## Comparing minimum direct gap and ionisation energy among films that contain aluminium

The table below lists the calculated minimum direct gap and ionisation energy of 17 films that contain aluminium, obtained with PBE+D3 in CP2K. All calculations start from structures that had already been relaxed with PBEsol.

| crystal | crystal structure | film | minimum direct gap (eV) | ionisation energy (eV) |
|---|---|---|---|---|
| AlGa2As3(11-20) | P3m1 | 4.0 Å | 1.83 | 5.4 |
| Al2O3(0001) | R-3c | 8.7 Å | 4.99 | 6.9 |
| AlInAsP(11-20) | P3m1 | 4.1 Å | 2.04 | 5.7 |
| Al2GaN3(11-20) | P3m1 | 4.7 Å | 1.63 | 5.3 |
| InAlN2(010) | Pna2_1 | 10.0 Å | 1.34 | 5.5 |
| AlInO3(11-20) | R3c | 5.2 Å | 1.67 | 6.5 |
| AlB2PN2(100) | Imm2 | 5.1 Å | 0.88 | 5.2 |
| AlN(10-10) | wurtzite | 5.4 Å | 2.66 | 5.7 |
| Al2GaIn3N6(010) | Cm | 10.0 Å | 0.95 | 5.2 |
| Al5GaN6(10-10) | P31m | 4.7 Å | 1.95 | 5.4 |
| AlIn2Sb3(100) | I-4m2 | 9.1 Å | 0.82 | 4.6 |
| AlGaInAs3(010) | Imm2 | 8.2 Å | 1.20 | 5.0 |
| Al5As4P(11-20) | R3m | 8.0 Å | 1.44 | 5.5 |
| AlInCu2O4(11-20) | P-3m1 | 6.1 Å | 0.42 | 4.6 |
| Al2AsP(11-20) | R3m | 5.9 Å | 0.28 | 5.4 |
| Al2BP3(100) | I-4m2 | 3.6 Å | 1.72 | 5.6 |
| LaAlO3(11-20) | R-3c | 5.4 Å | 3.89 | 5.8 |

The mean ionisation energy is 6.0 eV among the 4 crystals that contain oxygen and 5.3 eV among the rest. Broadly, crystals with a higher ionisation energy also tend to have a larger minimum direct gap. Not every crystal follows this pattern. Compare Al2AsP(11-20) and AlGaInAs3(010), whose ionisation energy values are 5.4 eV and 5.0 eV, respectively. Although the ionisation energy of Al2AsP(11-20) is higher, its minimum direct gap (0.28 eV) is smaller than that of AlGaInAs3(010) (1.20 eV).